Set: 10 oxygen vacancies. Quantities: defect formation energy and gap between filled and empty levels. Source: PBEsol calculations in Quantum ESPRESSO.

```
crystal,crystal structure,defect,defect formation energy (eV),gap between filled and empty levels (eV)
AlGaO3,Cm,"O vacancy (next to 3 Al), cell of 29 atoms",6.510,1.9
HfSi3O8,C2,"O vacancy (site 2 of 4), cell of 23 atoms",5.492,4.8
Ba2SrHf3O9,Cmmm,"O vacancy (site 3 of 4), cell of 29 atoms",6.636,0.4
SrSiO3,cubic perovskite,"O vacancy, cell of 39 atoms",5.944,1.3
Mg3ZnO4,Pm,"O vacancy (site 2 of 4), cell of 31 atoms",5.387,2.2
Y2O3,P-3m1,"O vacancy (6-fold site), cell of 29 atoms",0.215,1.2
La2O3,P-3m1,"O vacancy (4-fold site), cell of 29 atoms",0.809,0.5
Li2CrO4,Cmcm,"O vacancy (2-fold site), cell of 27 atoms",3.262,0.1
TiSiO4,Cmmm,"O vacancy (next to 1 Si and 2 Ti), cell of 23 atoms",4.910,0.6
SiGeO4,P-42_1m,"O vacancy (next to 2 Ge and 1 Si), cell of 23 atoms",4.763,2.9
```

The gap between filled and empty levels is largest for the O vacancy in HfSi3O8 and smallest for the O vacancy in Li2CrO4. The two values are 4.8 eV and 0.1 eV. The gap between filled and empty levels and the defect formation energy show no clear relation in this table. Among the 4 crystals that contain silicon, the mean gap between filled and empty levels is 2.4 eV. Among the others it is 1.1 eV. All defects are taken as neutral. Defect energies refer to exchange of atoms with the pure elements.